**Calculated longitudinal speed of sound, band gap, bulk modulus and density of crystals that contain silicon**

Below are the longitudinal speed of sound, band gap, bulk modulus and density of 17 crystals that contain silicon. None of these numbers comes from experiment. They were all calculated in VASP 6.6.1 at the LDA level.

```
crystal            longitudinal speed of sound (km/s)  band gap (eV)  bulk modulus (GPa)  density (g/cm³)
Mg4SiGe (P4/mmm)                                6.692           0.00                  58             2.66
Si4GeSn5 (Imm2)                                 4.858           0.28                  63             4.87
Si3Sn (R-3m)                                    6.134           0.00                  78             3.69
Si2Ge3C (I-4m2)                                 6.524           0.00                 103             4.51
ZrMoSi2 (Pmm2)                                  6.293           0.00                 165             6.37
TiTaSi2 (Pmmm)                                  5.791           0.00                 171             8.12
Ni2PdPtSi2 (P3m1)                               4.843           0.00                 173            10.28
TiSiC2 (P-4m2)                                  9.049           0.21                 200             3.64
LiCo2Si (Heusler)                               7.588           0.00                 205             6.60
TiSi2C3 (I-4m2)                                 9.499           0.78                 206             3.52
NbSiC2 (P6_3mc)                                 8.199           0.00                 212             5.03
CrWSi4 (Cmmm)                                   7.821           0.00                 224             7.73
SiC (zinc blende)                              12.183           1.29                 227             3.26
YTaSi2O8 (I-4m2)                                7.959           3.49                 232             5.83
LuTaSi2O8 (I-4m2)                               7.378           3.55                 239             7.04
HfSi4GeN8 (R3m)                                 9.142           1.46                 267             6.08
HfSiO4 (Cmmm)                                   7.845           1.76                 274             7.56
```

In this set, SiC has the highest longitudinal speed of sound: 12.183 km/s. Ni2PdPtSi2 lies at the other end, with 4.843 km/s. A rough rule holds in this set. A higher bulk modulus tends to come with a higher longitudinal speed of sound. Treat it as a tendency only. Not every pair follows the trend. For Ni2PdPtSi2 the bulk modulus is 173 GPa and the longitudinal speed of sound is 4.843 km/s. For Mg4SiGe they are 58 GPa and 6.692 km/s. So Ni2PdPtSi2 has the higher bulk modulus, but its longitudinal speed of sound is lower. LDA usually underestimates band gaps compared with measurement.